# Elastic constant C33 and elastic constant C44 for a set of crystals of space group R3m

The following table gathers 17 crystals of space group R3m, together with their elastic constant C33 and elastic constant C44 as calculated at the PET-OMat-S level in UPET 0.3.1. Unlike the other columns, the mean atomic mass was not calculated but simply follows from the formula of each crystal.

\begin{tabular}{lrrr}
\hline
crystal & C33 (GPa) & mean atomic mass (u) & C44 (GPa) \\
\hline
CoNi2Cu2 & 324 & 61 & 62.34 \\
Mg2AsBr & 19 & 51 & 6.23 \\
In5Sb4P & 80 & 109 & 15.54 \\
YSc2Ga2N5 & 364 & 39 & 59.69 \\
Ga5B2N7 & 493 & 33 & 94.56 \\
Al3CoNi & 192 & 40 & 64.44 \\
Si7GeC8 & 511 & 23 & 153.51 \\
TiMoHN & 384 & 40 & 120.25 \\
Cd4HgTe4Se & 61 & 124 & 12.04 \\
Li3Hf2Ir3B & 236 & 107 & 45.56 \\
Li4In2CoPd & 112 & 53 & 19.54 \\
CoNi2Pt & 359 & 93 & 80.12 \\
Co2IrRuSi8 & 239 & 53 & 56.61 \\
CrCdTe2 & 50 & 105 & 7.42 \\
ZrVSiC & 256 & 46 & 32.41 \\
Mg2TeSe & 65 & 64 & 11.05 \\
Si4GeSn5 & 98 & 78 & 24.47 \\
\hline
\end{tabular}

As for the elastic constant C44, the two ends of the range are marked by Si7GeC8 with 153.51 GPa and by Mg2AsBr with 6.23 GPa. As a rule, though not without exceptions, the crystals whose elastic constant C44 is higher are also those whose elastic constant C33 is higher. You can see an exception in Al3CoNi and ZrVSiC: Al3CoNi has the higher elastic constant C44 of the two, 64.44 GPa compared with 32.41 GPa, and still its elastic constant C33 (192 GPa) is lower than that of ZrVSiC (256 GPa). A mean elastic constant C44 of 10.17 GPa is found for the 3 crystals that contain tellurium, against 59.66 GPa for all the others.